**Films with (0001) faces: surface energy and mean nearest-neighbour distance**

Using GPAW 26.7.0 at the LDA level, the surface energy and mean nearest-neighbour distance were obtained for 8 films with (0001) faces. They are listed below.

```
crystal       crystal structure    film  surface energy (J/m²)  mean nearest-neighbour distance (Å)
TaSi2(0001)              P6_222   6.5 Å                   2.67                                 2.57
Mn3Ga(0001)            P6_3/mmc   4.0 Å                   2.06                                 2.33
KMo3S3(0001)             P6_3/m   6.6 Å                   1.27                                 2.50
Cu3Sn(0001)            P6_3/mmc   4.2 Å                   1.26                                 2.54
La2O3(0001)               P-3m1   5.9 Å                   0.92                                 2.39
GeS2(0001)               P3_221   9.2 Å                   0.67                                 2.17
Bi(0001)                   R-3m  15.3 Å                   0.36                                 3.04
In2S3(0001)                R-3c  11.6 Å                   0.29                                 2.53
```

In this table the surface energy and the mean nearest-neighbour distance show no clear relation. Of all the entries, Bi(0001) has the largest mean nearest-neighbour distance, at 3.04 Å. The smallest is that of GeS2(0001), at 2.17 Å.